# Table of basal-plane Drude plasma energy, basal-plane product of resistivity and mean free path and formation energy for crystals of three elements

For 15 crystals of three elements, the table gives basal-plane Drude plasma energy, basal-plane product of resistivity and mean free path and formation energy as calculated with PBEsol in the unnamed code.

```
crystal   structure  basal-plane Drude plasma energy (eV)  basal-plane product of resistivity and mean free path (×10⁻¹⁶ Ω m²)  formation energy (eV/atom)
HfGeN2        P-6m2                                 1.692                                                                46.56                       −0.47
ZrHf2C3      I4/mmm                                 3.192                                                                32.22                       −0.98
TiMoC          P3m1                                 2.305                                                                19.19                       −0.52
YRu2Si2      I4/mmm                                 4.195                                                                15.73                       −0.93
Hf2Al3Ir       R-3m                                 3.722                                                                15.62                       −0.70
ZrMoN          P3m1                                 4.367                                                                14.58                       −0.86
TiTaC2          R3m                                 4.290                                                                13.94                       −0.14
NaZnGe       P4/nmm                                 5.806                                                                12.70                       −0.09
InCuAu2        P3m1                                 6.426                                                                12.29                        0.06
TaMoC2        P-6m2                                 5.169                                                                 8.44                       −0.25
CuAuGe2       P-3m1                                 8.204                                                                 8.01                        0.00
CuAgSn2        P3m1                                 8.364                                                                 7.87                        0.15
ZrSi2N3       P-3m1                                 7.203                                                                 7.12                       −0.74
Ta2NbMo3     P4/mmm                                 8.112                                                                 6.61                       −0.17
PtRhRu2      I4/mmm                                 8.853                                                                 3.92                        0.05
```

The formation energy is highest for CuAgSn2 and lowest for ZrHf2C3, at 0.15 eV/atom and −0.98 eV/atom. The basal-plane Drude plasma energy mostly rises with the formation energy: a higher formation energy tends to mean a higher basal-plane Drude plasma energy. Compare TiTaC2 with ZrSi2N3: formation energy −0.14 eV/atom against −0.74 eV/atom, basal-plane Drude plasma energy 4.290 eV against 7.203 eV. The formation energy of TiTaC2 is higher, and still its basal-plane Drude plasma energy is lower. The mean formation energy is −0.86 eV/atom among the 3 crystals that contain zirconium and −0.25 eV/atom among the rest.